Volumes per atom computed for crystals that contain molybdenum

Calculated quantities: volumes per atom. Set: 10 crystals that contain molybdenum. Method: vdW-DF-cx. Program: SIESTA. The column for mean atomic mass is derived from the composition alone.

```json
[
  {"crystal": "NaLaMgMoO6 (F-43m)", "mean atomic mass (u)": 37.8, "volume per atom (Å³)": 12.03},
  {"crystal": "MoP (WC type)", "mean atomic mass (u)": 63.5, "volume per atom (Å³)": 14.40},
  {"crystal": "NiRhMo6 (Pm-3)", "mean atomic mass (u)": 92.2, "volume per atom (Å³)": 14.71},
  {"crystal": "Ni2RhIrMo12 (Fm-3)", "mean atomic mass (u)": 97.7, "volume per atom (Å³)": 14.75},
  {"crystal": "RuMo2 (I4/mmm)", "mean atomic mass (u)": 97.7, "volume per atom (Å³)": 14.93},
  {"crystal": "Mo3Sn2Pb2C3 (P3m1)", "mean atomic mass (u)": 97.6, "volume per atom (Å³)": 19.29},
  {"crystal": "WMoS6 (Amm2)", "mean atomic mass (u)": 59.0, "volume per atom (Å³)": 20.35},
  {"crystal": "TiTa2Mo2Se10 (P3m1)", "mean atomic mass (u)": 92.8, "volume per atom (Å³)": 21.06},
  {"crystal": "TiMo4Te6Se4 (P3m1)", "mean atomic mass (u)": 100.9, "volume per atom (Å³)": 23.30},
  {"crystal": "Ta2MoSe8 (Cmmm)", "mean atomic mass (u)": 99.1, "volume per atom (Å³)": 29.45}
]
```

The largest value of volume per atom is found for Ta2MoSe8, the smallest for NaLaMgMoO6. The two values are 29.45 Å³ and 12.03 Å³. On the whole, volume per atom follows mean atomic mass. Entries with a higher mean atomic mass mostly show a larger volume per atom. Compare Ni2RhIrMo12 (mean atomic mass 97.7 u, volume per atom 14.75 Å³) with WMoS6 (mean atomic mass 59.0 u, volume per atom 20.35 Å³). Here the crystal with the higher mean atomic mass has the smaller volume per atom. Of the crystals in the table, 3 contain selenium. Their mean volume per atom is 24.60 Å³, compared with 15.78 Å³ for the others. The mean atomic mass is almost equal for Ni2RhIrMo12 (97.7 u) and Ta2MoSe8 (99.1 u). The volume per atom, however, differs clearly: 14.75 Å³ against 29.45 Å³.